Defect formation energy and density of states near the Fermi level of palladium vacancies

Below are the defect formation energy and density of states near the Fermi level of 9 palladium vacancies. All values were calculated with PBE using VASP 6.6.1.

```
crystal       crystal structure                                                      defect  defect formation energy (eV)  DOS within 0.4 eV of the Fermi level (states/eV per atom)
NiPd2PtSi4                   Pm  Pd vacancy (next to 2 Pd, 2 Pt and 6 Si), cell of 31 atoms                          2.04                                                        0.3
LaGa6Pd                  P4/mmm                                Pd vacancy, cell of 31 atoms                          2.03                                                        0.3
MnFePd6                   Fm-3m                                Pd vacancy, cell of 31 atoms                          1.51                                                        0.9
SrPd2Ge2                 I4/mmm                                Pd vacancy, cell of 24 atoms                          1.47                                                        0.6
Ni3Pd2Pt3Si4                 Pm                 Pd vacancy (12-fold site), cell of 23 atoms                          1.43                                                        0.2
Pd2Pt2Si3Ge                  Pm  Pd vacancy (next to 2 Ge, 4 Pt and 4 Si), cell of 31 atoms                          1.40                                                        0.3
CdPd5Se                  P4/mmm                 Pd vacancy (12-fold site), cell of 27 atoms                          1.29                                                        0.4
Au3Pd                Cu3Au type                                Pd vacancy, cell of 31 atoms                          0.75                                                        0.4
LaPd2As2                 I4/mmm                                Pd vacancy, cell of 24 atoms                          0.53                                                        0.4
```

As far as this table goes, the defect formation energy and the density of states near the Fermi level look unrelated. The defect formation energy is highest for the Pd vacancy in NiPd2PtSi4 and lowest for the Pd vacancy in LaPd2As2, with values of 2.04 eV and 0.53 eV. The defects are neutral, and their energies are for atoms exchanged with the pure elements.